Calculated density and lattice parameter a for a set of crystals of space group Pn-3m that contain sulfur

Calculations with PBE in VASP provided the density and lattice parameter a of the 6 crystals of space group Pn-3m that contain sulfur collected in the following table.

```
crystal	density (g/cm³)	a (Å)
Cd2S	4.1	5.94
Sb2S	4.4	5.93
TeS2	3.3	5.77
Au2S	9.4	5.32
RuS2	4.3	5.04
V2S	3.5	5.03
```

The density does not follow the lattice parameter a in any recognizable way across the crystals listed. The values of the lattice parameter a span the interval between 5.03 Å, found for V2S, and 5.94 Å, found for Cd2S.